### Computed mean nearest-neighbour distances for a set of crystals of three elements

Here the calculated mean nearest-neighbour distances are shown for 8 crystals of three elements. The values come from LDA calculations carried out in Quantum ESPRESSO 7.5. The mean atomic mass follows from the formula of each crystal, so it is known before any calculation is run.

```
crystal,mean nearest-neighbour distance (Å),mean atomic mass (u)
Ba3Zn2Cd (P-3m1),3.4173,109
NaLiO (P6_3/mmc),2.0777,15
Al4SbAs3 (Amm2),2.4660,57
Hf5NbN6 (P-3m1),2.2086,89
MgAgAs (half-Heusler),2.6557,69
MnFePt (P3m1),2.3952,102
GeSnC2 (P3m1),2.0000,54
Zn6WO8 (Fm-3m),2.0677,47
```

At 3.4173 Å, the mean nearest-neighbour distance of Ba3Zn2Cd is the largest in this set, while GeSnC2 has the smallest mean nearest-neighbour distance, 2.0000 Å. Across most of the table, the crystals with a higher mean atomic mass are also the ones with a larger mean nearest-neighbour distance. This does not hold for Hf5NbN6 and Al4SbAs3. Although Hf5NbN6 has the higher mean atomic mass of the two (89 u against 57 u), its mean nearest-neighbour distance is smaller, at 2.2086 Å against 2.4660 Å. MnFePt and MgAgAs also depart from the tendency: the mean atomic mass is higher for MnFePt (102 u) than for MgAgAs (69 u), whereas the mean nearest-neighbour distance is smaller for MnFePt (2.3952 Å) than for MgAgAs (2.6557 Å).